**Table of mean nearest-neighbour distance, shear modulus, bulk modulus and density for crystals of space group Imm2 that contain tin**

For 6 crystals of space group Imm2 that contain tin, the mean nearest-neighbour distance, shear modulus, bulk modulus and density were calculated with PBEsol. The program used was VASP. The table below shows the results.

| crystal | mean nearest-neighbour distance (Å) | shear modulus (GPa) | bulk modulus (GPa) | density (g/cm³) |
|---|---|---|---|---|
| Si4SnC5 | 1.905 | 158 | 200.66 | 4.28 |
| Si2GeSnO8 | 1.807 | 129 | 237.35 | 5.57 |
| Si5Sn | 2.384 | 52 | 81.60 | 3.25 |
| Si3GeSn2 | 2.470 | 42 | 67.12 | 4.40 |
| Mg6SiGeSn | 2.768 | 39 | 50.80 | 2.98 |
| SiSnC2O8 | 1.430 | 36 | 98.41 | 3.59 |

- Of all crystals in the table, Mg6SiGeSn has the largest mean nearest-neighbour distance and SiSnC2O8 the smallest.
- As a rule of thumb for this table, the larger the mean nearest-neighbour distance, the lower the bulk modulus. Not every pair of crystals follows it.
- Si4SnC5 and SiSnC2O8 do not follow this tendency. Si4SnC5 has the larger mean nearest-neighbour distance (1.905 Å against 1.430 Å), but its bulk modulus is higher (200.66 GPa against 98.41 GPa).